# Ionisation energy, band gap and electron affinity of films that contain antimony

The table below lists the ionisation energy, band gap and electron affinity of 14 films that contain antimony, all of which I calculated with revTPSS in VASP 6.6.1. The structures used here had been relaxed beforehand with r2SCAN, not with the method of the calculations themselves.

```
crystal	crystal structure	film	ionisation energy (eV)	band gap (eV)	electron affinity (eV)
AlGa2In2Sb5(11-20)	R3m	4.5 Å	4.9	1.204	3.73
B3SbAs2(11-20)	P3m1	3.5 Å	5.2	1.124	4.09
AlGa4Sb5(100)	Imm2	4.3 Å	4.9	1.112	3.80
GaIn2SbAs2(100)	Imm2	8.6 Å	4.9	1.070	3.81
Al5SbAs3P(11-20)	R3m	8.1 Å	5.2	0.999	4.23
Al2InSb2As(010)	Cm	8.7 Å	4.9	0.945	3.99
AlInSbP(11-20)	R3m	10.7 Å	5.0	0.841	4.21
InSb(110)	zinc blende	11.6 Å	4.6	0.644	3.91
AlGa2Sb2As(100)	Imm2	8.6 Å	4.7	0.560	4.14
Al4GaSb5(010)	Imm2	10.9 Å	4.8	0.557	4.24
In3Sb2As(010)	Imm2	13.5 Å	4.6	0.411	4.20
Al7Sb2As5(110)	–	14 Å, Sb at the surface	4.8	0.351	4.46
PtSbAs(001)	P2_13	6.2 Å	4.9	0.337	4.51
Al4SbAsP2(11-20)	R3m	6.1 Å	5.2	0.156	5.03
```

The largest electron affinity in the table belongs to Al4SbAsP2(11-20) (5.03 eV), the smallest to AlGa2In2Sb5(11-20) (3.73 eV). On the whole, the band gap is smaller where the electron affinity is larger. The tendency does not hold for Al5SbAs3P(11-20) and InSb(110): with 4.23 eV the electron affinity of Al5SbAs3P(11-20) is larger than the 3.91 eV of InSb(110), while the band gap of Al5SbAs3P(11-20), 0.999 eV, is larger than that of InSb(110), 0.644 eV. The electron affinity hardly differs between AlInSbP(11-20) (4.21 eV) and In3Sb2As(010) (4.20 eV), yet the band gap does: 0.841 eV against 0.411 eV. I compared the 3 crystals that contain phosphorus with the remainder. Their mean electron affinity is 4.49 eV, that of the others 4.08 eV.